For 10 crystals of three elements, the density and mean nearest-neighbour distance were calculated with r2SCAN+rVV10 using VASP. The results are given in the table below. The values of mean atomic mass were taken from the formulas and were not part of the computed results.

```
crystal   structure  density (g/cm³)  mean atomic mass (u)  mean nearest-neighbour distance (Å)
AlBN2          Aem2              2.7                 16.45                               1.5462
ScMnS2       P4/mmm              3.9                 41.00                               2.5893
MgCdS2          R3m              3.5                 50.21                               2.4626
Ga3SbN2        P3m1              6.0                 59.82                               2.0753
Cs2GeCl6      Fm-3m              3.5                 61.24                               2.5982
YAgS2       P-42_1m              5.0                 65.22                               2.6283
Ga4TeSe3       P3m1              5.1                 80.43                               2.4720
Mg2BiBr         R3m              4.2                 84.37                               2.7707
CdGe2I6       P-3m1              5.2                113.23                               3.0029
GeSb4Te4      P-3m1              6.4                118.90                               2.9770
```

The highest density in the set belonged to GeSb4Te4, at 6.4 g/cm³, while AlBN2 had the lowest density, at 2.7 g/cm³. Crystals with a higher density generally had a higher mean atomic mass, although the trend was not strict. An exception was Ga3SbN2, whose density of 6.0 g/cm³ exceeded the 4.2 g/cm³ of Mg2BiBr, while its mean atomic mass of 59.82 u was lower than the 84.37 u of Mg2BiBr. Despite having heavier atoms, Mg2BiBr is less dense than Ga3SbN2. Its atoms occupy 33.0 Å³ each, compared with 16.5 Å³ for Ga3SbN2, and this accounts for the difference.